For 7 crystals that contain aluminium, the table lists the mean nearest-neighbour distance and formation energy as computed with PBEsol. I ran all calculations in the unnamed code.

\begin{tabular}{lrrr}
\hline
crystal & structure & mean nearest-neighbour distance (Å) & formation energy (eV/atom) \\
\hline
Ti2Al5Ni2Rh5 & P4mm & 2.5519 & -0.8772 \\
LaCeAl2Sn2 & P-6m2 & 2.8553 & -0.5262 \\
AlInSbAs3 & Imm2 & 2.5800 & 0.0140 \\
Al3CoPtIr & P4mm & 2.5388 & -0.8156 \\
AlGa3P2N2 & I4/mmm & 2.3320 & 0.1439 \\
Hf2Al3C4 & P6\_3/mmc & 2.0914 & -0.5309 \\
Al2Ga3InSb6 & P31m & 2.6644 & -0.0983 \\
\hline
\end{tabular}

Within this table, the formation energy and the mean nearest-neighbour distance appear to be unrelated.